The table holds in-plane Young's modulus and mean nearest-neighbour distance for 8 single layers. The values come from SevenNet-l3i5 calculations run in SevenNet 0.13.0.

```json
[
  {"crystal": "SrIBr", "in-plane Young's modulus (N/m)": 12.79, "mean nearest-neighbour distance (Å)": 3.17},
  {"crystal": "SnIBr", "in-plane Young's modulus (N/m)": 13.22, "mean nearest-neighbour distance (Å)": 3.09},
  {"crystal": "CdI2", "in-plane Young's modulus (N/m)": 16.18, "mean nearest-neighbour distance (Å)": 3.04},
  {"crystal": "SnSe", "in-plane Young's modulus (N/m)": 22.16, "mean nearest-neighbour distance (Å)": 2.72},
  {"crystal": "ZrHf2S6", "in-plane Young's modulus (N/m)": 66.03, "mean nearest-neighbour distance (Å)": 2.56},
  {"crystal": "MoS2", "in-plane Young's modulus (N/m)": 91.47, "mean nearest-neighbour distance (Å)": 2.42},
  {"crystal": "BeAl2S4", "in-plane Young's modulus (N/m)": 95.25, "mean nearest-neighbour distance (Å)": 2.25},
  {"crystal": "AlB3N4", "in-plane Young's modulus (N/m)": 177.54, "mean nearest-neighbour distance (Å)": 1.50}
]
```

Mean nearest-neighbour distance ranges from 1.50 Å for AlB3N4 to 3.17 Å for SrIBr. The two orders, by in-plane Young's modulus and by mean nearest-neighbour distance, are exact reverses of each other.